Computed mean nearest-neighbour distance, minimum direct gap and density for crystals of space group P2_1/m

We calculated the mean nearest-neighbour distance, minimum direct gap and density of 12 crystals of space group P2_1/m with PBEsol, using VASP, and list them in the following table.

| crystal | mean nearest-neighbour distance (Å) | minimum direct gap (eV) | density (g/cm³) |
|---|---|---|---|
| Sn2PbO3 | 2.20 | 1.55 | 7.5 |
| PbTiO3 | 1.92 | 2.97 | 6.6 |
| ZrTiSe4 | 2.60 | 0.19 | 5.9 |
| TaVO5 | 1.80 | 1.74 | 5.8 |
| Ag3PbP7 | 2.31 | 0.45 | 5.6 |
| MgCd3S4 | 2.66 | 0.66 | 5.3 |
| Ag3SnP7 | 2.30 | 0.57 | 5.1 |
| SiGeSnN4 | 1.81 | 1.78 | 5.0 |
| BaTiO3 | 1.97 | 4.01 | 4.4 |
| BaSrI2F2 | 2.71 | 4.01 | 4.2 |
| BaTiAl2O6 | 1.86 | 2.01 | 4.1 |
| KLaSiS4 | 2.39 | 2.53 | 3.2 |

Of all entries, BaSrI2F2 has the largest mean nearest-neighbour distance, at 2.71 Å, and TaVO5 the smallest mean nearest-neighbour distance, at 1.80 Å. No clear trend connects minimum direct gap with mean nearest-neighbour distance in this set.